# Data set on crystals that contain cobalt: density, formation energy and mean nearest-neighbour distance

This section reports the density, formation energy and mean nearest-neighbour distance of 12 crystals that contain cobalt. The values were calculated with MACE 0.3.16, using MACE-MPA-0.

```
crystal,structure,density (g/cm³),formation energy (eV/atom),mean nearest-neighbour distance (Å)
CoNiIrSi6,I4mm,6.319,-0.462,2.35
Co4RuSi10,I4/mmm,5.110,-0.445,2.34
CoNi2Si6,I4/mmm,4.801,-0.417,2.33
CoIrSi,P6_3/mmc,12.648,-0.393,2.41
Al4CoCu,C2/m,4.719,-0.219,2.58
TaNbCo4,R-3m,11.048,-0.192,2.52
MnCoSi,half-Heusler,5.819,-0.116,2.36
Co9Cu,Amm2,8.987,0.045,2.48
Co2Cu,CdI2 type,8.890,0.074,2.46
FeCo2Ni4Ag,Pmm2,8.958,0.126,2.51
CoRu2,CdI2 type,10.998,0.172,2.62
CoAu3,Cu3Au type,16.299,0.230,2.86
```

The lowest formation energy was calculated for CoNiIrSi6, -0.462 eV/atom, whereas CoAu3 reaches the highest formation energy in the set, 0.230 eV/atom. A broad positive relation between mean nearest-neighbour distance and formation energy is observed: a larger mean nearest-neighbour distance mostly goes with a higher formation energy. Compare Al4CoCu and Co2Cu: the mean nearest-neighbour distance is larger for Al4CoCu (2.58 Å against 2.46 Å), whereas the formation energy of Al4CoCu is lower (-0.219 eV/atom against 0.074 eV/atom). This does not follow the tendency. Averaged over the 5 crystals that contain silicon, the formation energy is -0.367 eV/atom. For the remaining crystals the mean is 0.034 eV/atom. A comparison of CoNiIrSi6 and MnCoSi shows that a similar mean nearest-neighbour distance (2.35 Å, 2.36 Å) does not imply a similar formation energy (-0.462 eV/atom, -0.116 eV/atom).